### Computed density, elastic constant C13 and elastic constant C11 for crystals of space group R-3m

I computed the density, elastic constant C13 and elastic constant C11 of 9 crystals of space group R-3m at the PBE+D3(BJ) level with the unnamed plane-wave code, and the table below summarizes the values.

| crystal | density (g/cm³) | C13 (GPa) | C11 (GPa) |
|---|---|---|---|
| In2Te3 | 6.783 | 29 | 77.24 |
| NaBiSe2 | 6.208 | 26 | 81.68 |
| ZnPbI4 | 6.002 | 8 | 29.48 |
| MnPbI4 | 5.830 | 8 | 34.00 |
| NiO2 | 4.580 | 9 | 302.55 |
| CdCl2 | 4.034 | 10 | 53.69 |
| ZnCl2 | 3.528 | 8 | 74.96 |
| BP | 3.018 | 35 | 413.62 |
| MgCl2 | 2.369 | 7 | 71.66 |

I obtain the highest elastic constant C13 for BP, with 35 GPa, and the lowest for MgCl2, with 7 GPa. The elastic constant C13 and the elastic constant C11 mostly rise together in this table: a higher elastic constant C13 usually goes with a higher elastic constant C11. The tendency does not hold for In2Te3 and NiO2. The elastic constant C13 of In2Te3 is higher (29 GPa, against 9 GPa for NiO2). Its elastic constant C11 is lower (77.24 GPa, against 302.55 GPa). I find a mean elastic constant C13 of 8 GPa for the 3 crystals that contain chlorine, and 19 GPa for the rest.